Computed formation energy, density and volume per atom of crystals of space group I4/mcm

This table records the calculated formation energy, density and volume per atom for 10 crystals of space group I4/mcm. All calculations were done with r2SCAN in the unnamed code.

| crystal | formation energy (eV/atom) | density (g/cm³) | volume per atom (Å³) |
|---|---|---|---|
| ScGaO3 | -2.115 | 4.56 | 11.85 |
| MgPbS2 | -1.008 | 5.59 | 21.95 |
| AlInTe2 | -0.468 | 5.27 | 31.30 |
| PbS2 | -0.430 | 6.30 | 23.82 |
| Th2Ga | -0.422 | 10.66 | 27.72 |
| Al5Ru | -0.351 | 3.95 | 16.52 |
| Th2Tl | -0.177 | 11.85 | 31.24 |
| Ir3Ge | -0.092 | 18.89 | 14.27 |
| Zr2Fe | 0.040 | 7.10 | 18.57 |
| CoPb2 | 0.391 | 12.69 | 20.65 |

On the whole, the formation energy was higher where the density was higher, although the tendency was not strict. MgPbS2 did not follow this tendency. Its density was higher than that of Al5Ru (5.59 g/cm³ against 3.95 g/cm³), yet its formation energy was lower, at -1.008 eV/atom against -0.351 eV/atom.

Th2Tl and Zr2Fe were a further exception: Th2Tl had the higher density of the two (11.85 g/cm³ against 7.10 g/cm³), yet its formation energy was lower than that of Zr2Fe (-0.177 eV/atom against 0.040 eV/atom). The highest formation energy in the table was found for CoPb2 (0.391 eV/atom), the lowest formation energy for ScGaO3 (-2.115 eV/atom).